## The Young's modulus, minimum optical phonon frequency, Debye temperature and volume per atom of crystals of four elements from calculation

The table lists the Young's modulus, minimum optical phonon frequency, Debye temperature and volume per atom of 8 crystals of four elements. I calculated all values with PET-OMat-S in UPET.

```json
[
  {"crystal": "TaWSiC (Pmm2)", "Young's modulus (GPa)": 249.87, "min. optical phonon at Γ (cm⁻¹)": 107, "elastic Debye temperature (K)": 387.8, "volume per atom (Å³)": 13.755},
  {"crystal": "Al2RuBiO6 (R3)", "Young's modulus (GPa)": 195.75, "min. optical phonon at Γ (cm⁻¹)": 127, "elastic Debye temperature (K)": 486.9, "volume per atom (Å³)": 10.771},
  {"crystal": "Ta3SbN4O4 (Cm)", "Young's modulus (GPa)": 193.58, "min. optical phonon at Γ (cm⁻¹)": 77, "elastic Debye temperature (K)": 421.8, "volume per atom (Å³)": 13.813},
  {"crystal": "NbGaCS (R3m)", "Young's modulus (GPa)": 147.11, "min. optical phonon at Γ (cm⁻¹)": 120, "elastic Debye temperature (K)": 425.7, "volume per atom (Å³)": 14.139},
  {"crystal": "CoPdSiGe (P4mm)", "Young's modulus (GPa)": 136.03, "min. optical phonon at Γ (cm⁻¹)": 131, "elastic Debye temperature (K)": 349.3, "volume per atom (Å³)": 13.702},
  {"crystal": "AlGaBiP (Pmm2)", "Young's modulus (GPa)": 77.20, "min. optical phonon at Γ (cm⁻¹)": 63, "elastic Debye temperature (K)": 268.0, "volume per atom (Å³)": 26.619},
  {"crystal": "TiAlInP3 (P3m1)", "Young's modulus (GPa)": 61.68, "min. optical phonon at Γ (cm⁻¹)": 47, "elastic Debye temperature (K)": 304.8, "volume per atom (Å³)": 22.959},
  {"crystal": "Mg3HgSe2S2 (Cmm2)", "Young's modulus (GPa)": 43.52, "min. optical phonon at Γ (cm⁻¹)": 39, "elastic Debye temperature (K)": 227.9, "volume per atom (Å³)": 25.864}
]
```

Crystals with a higher Young's modulus mostly have a higher Debye temperature as well. Against this trend, TaWSiC has a Debye temperature of 387.8 K, which is lower than the 425.7 K of NbGaCS, although its Young's modulus of 249.87 GPa is higher than the 147.11 GPa of NbGaCS. Of the crystals in the table, Al2RuBiO6 has the highest Debye temperature, at 486.9 K, and Mg3HgSe2S2 has the lowest Debye temperature, at 227.9 K.